### Calculated band gap and lattice parameter a of crystals of space group I4mm that contain oxygen

We collect here the band gap and lattice parameter a of 9 crystals of space group I4mm that contain oxygen. PBE+U calculations in Quantum ESPRESSO provide every value.

| crystal | band gap (eV) | a (Å) |
|---|---|---|
| BaCaTiO4 | 2.287 | 3.9598 |
| BaSrTiO4 | 2.390 | 3.9921 |
| BaTiPbO4 | 2.175 | 3.9948 |
| Ti2GePbO6 | 2.147 | 5.3731 |
| MgTi2PbO6 | 2.668 | 5.3831 |
| CaTi2PbO6 | 2.457 | 5.3992 |
| BaTi2PbO6 | 2.459 | 5.5446 |
| SrTi2PbO6 | 2.347 | 5.5744 |
| BaSrTi2O6 | 2.164 | 5.6395 |

- At the top of the range in band gap stands MgTi2PbO6 with 2.668 eV. At the bottom stands Ti2GePbO6 with 2.147 eV.
- The lattice parameter a varies from crystal to crystal without any evident link to the band gap.
- Replacing one element by the next in its group moves the band gap up at some steps and down at others: MgTi2PbO6 2.668 eV, CaTi2PbO6 2.457 eV, SrTi2PbO6 2.347 eV, BaTi2PbO6 2.459 eV.